The table lists the ionisation energy and band gap of 17 films that contain titanium, calculated with HSE06 in VASP. Relaxation of the crystal structures had been done with PBEsol before the present calculations.

```json
[
  {"crystal": "CsRbTiF6(11-20)", "crystal structure": "P3m1", "film": "12.1 Å", "ionisation energy (eV)": 9.4, "band gap (eV)": 6.631},
  {"crystal": "TiO2(101)", "crystal structure": "I4_1/amd", "film": "14.0 Å", "ionisation energy (eV)": 8.5, "band gap (eV)": 3.913},
  {"crystal": "TiSnO4(010)", "crystal structure": "Cmmm", "film": "13.3 Å", "ionisation energy (eV)": 8.4, "band gap (eV)": 3.467},
  {"crystal": "HfTiO4(100)", "crystal structure": "Pmma", "film": "3.9 Å", "ionisation energy (eV)": 8.2, "band gap (eV)": 4.396},
  {"crystal": "ZrTiO4(100)", "crystal structure": "I-4m2", "film": "7.8 Å", "ionisation energy (eV)": 7.8, "band gap (eV)": 4.650},
  {"crystal": "Ti2SeO3(001)", "crystal structure": "–", "film": "9 Å, Se at the surface", "ionisation energy (eV)": 7.3, "band gap (eV)": 2.725},
  {"crystal": "CaTiO3(001)", "crystal structure": "Pnma", "film": "8.0 Å", "ionisation energy (eV)": 7.1, "band gap (eV)": 3.832},
  {"crystal": "TiSiO4(110)", "crystal structure": "Imm2", "film": "14.6 Å", "ionisation energy (eV)": 7.1, "band gap (eV)": 1.961},
  {"crystal": "ZrTiS4(010)", "crystal structure": "P2_1/m", "film": "5.5 Å", "ionisation energy (eV)": 6.6, "band gap (eV)": 1.259},
  {"crystal": "TiSnS4(110)", "crystal structure": "Imma", "film": "7.5 Å", "ionisation energy (eV)": 6.6, "band gap (eV)": 1.398},
  {"crystal": "Ti3Sn3Se2S10(110)", "crystal structure": "–", "film": "8 Å, Se at the surface", "ionisation energy (eV)": 6.5, "band gap (eV)": 1.324},
  {"crystal": "TiSiN2O(010)", "crystal structure": "Cc", "film": "8.7 Å", "ionisation energy (eV)": 6.0, "band gap (eV)": 2.971},
  {"crystal": "BaTiSe3(11-20)", "crystal structure": "P3m1", "film": "4.5 Å", "ionisation energy (eV)": 5.6, "band gap (eV)": 2.545},
  {"crystal": "KLaTiO4(100)", "crystal structure": "P4/nmm", "film": "9.5 Å", "ionisation energy (eV)": 5.4, "band gap (eV)": 4.090},
  {"crystal": "TiSiC2(11-20)", "crystal structure": "R3m", "film": "7.9 Å", "ionisation energy (eV)": 4.7, "band gap (eV)": 1.463},
  {"crystal": "Ti2Rh2AsP(110)", "crystal structure": "–", "film": "8 Å, P at the surface", "ionisation energy (eV)": 4.2, "band gap (eV)": 0.559},
  {"crystal": "TiC(110)", "crystal structure": "zinc blende", "film": "6.7 Å", "ionisation energy (eV)": 4.1, "band gap (eV)": 0.977}
]
```

No crystal here exceeds CsRbTiF6(11-20) in band gap, and none falls below Ti2Rh2AsP(110). The band gap and the ionisation energy mostly rise together: crystals with a larger band gap usually show a higher ionisation energy.

KLaTiO4(100) and TiSiO4(110) depart from this pattern. The band gap is larger for KLaTiO4(100) (4.090 eV) than for TiSiO4(110) (1.961 eV), yet the ionisation energy of KLaTiO4(100), at 5.4 eV, is lower than the 7.1 eV found for TiSiO4(110). The tendency also fails for BaTiSe3(11-20) and ZrTiS4(010). Of the two, BaTiSe3(11-20) has the larger band gap, at 2.545 eV against 1.259 eV, while its ionisation energy (5.6 eV) is lower than that of ZrTiS4(010) (6.6 eV). Taking the 3 crystals that contain sulfur as a group, their mean band gap is 1.327 eV, against 3.156 eV for all others.